**Defect formation energy and density of states near the Fermi level for a set of point defects in crystals that contain germanium**

We calculate the defect formation energy and density of states near the Fermi level of 11 point defects in crystals that contain germanium with PBE, using Quantum ESPRESSO, and collect the values in the table below.

<table>
<tr><th>crystal</th><th>crystal structure</th><th>defect</th><th>defect formation energy (eV)</th><th>DOS within 0.4 eV of the Fermi level (states/eV per atom)</th></tr>
<tr><td>La2SiGe</td><td>Amm2</td><td>La vacancy (15-fold site), cell of 31 atoms</td><td>2.7</td><td>0.81</td></tr>
<tr><td>GeSn</td><td>R-3m</td><td>Sn-on-Ge antisite, cell of 28 atoms</td><td>0.1</td><td>0.08</td></tr>
<tr><td>Ge3C</td><td>P-4m2</td><td>C-on-Ge antisite (next to 4 Ge), cell of 32 atoms</td><td>−1.4</td><td>0.13</td></tr>
<tr><td>Pt4Si3Ge</td><td>Pmc2_1</td><td>Pt interstitial, cell of 33 atoms</td><td>1.5</td><td>0.25</td></tr>
<tr><td>Ti2SiGe</td><td>Pmmm</td><td>Si-on-Ti antisite (site 2 of 2), cell of 32 atoms</td><td>1.6</td><td>0.65</td></tr>
<tr><td>W3Si4Ge2</td><td>I4/mmm</td><td>Si vacancy (next to 4 Ge, 1 Si and 5 W), cell of 35 atoms</td><td>1.5</td><td>0.29</td></tr>
<tr><td>Pt4Si3Ge3</td><td>P-6m2</td><td>Pt interstitial, cell of 31 atoms</td><td>1.5</td><td>0.34</td></tr>
<tr><td>Ge3Sn</td><td>P-4m2</td><td>Ge-on-Sn antisite, cell of 32 atoms</td><td>−0.2</td><td>0.08</td></tr>
<tr><td>GeSb2Te4</td><td>R-3m</td><td>Te-on-Ge antisite, cell of 28 atoms</td><td>0.2</td><td>0.48</td></tr>
<tr><td>Si5Ge2SnC4</td><td>Cm</td><td>Si-on-C antisite (site 2 of 4), cell of 24 atoms</td><td>1.0</td><td>0.17</td></tr>
<tr><td>Si2Ge5Sn</td><td>R3m</td><td>Si-on-Ge antisite (site 4 of 5), cell of 32 atoms</td><td>0.1</td><td>0.08</td></tr>
</table>

Where the density of states near the Fermi level is higher, the defect formation energy is mostly higher too. The Te-on-Ge antisite in GeSb2Te4 and the Pt interstitial in Pt4Si3Ge go against this tendency: the Te-on-Ge antisite in GeSb2Te4 has the higher density of states near the Fermi level (0.48 states/eV per atom against 0.25 states/eV per atom), yet its defect formation energy is lower (0.2 eV against 1.5 eV). The mean density of states near the Fermi level is 0.10 states/eV per atom among the 4 crystals that contain tin and 0.42 states/eV per atom among the others. Each defect is neutral, and its energy counts the atoms it adds or removes against the pure elements.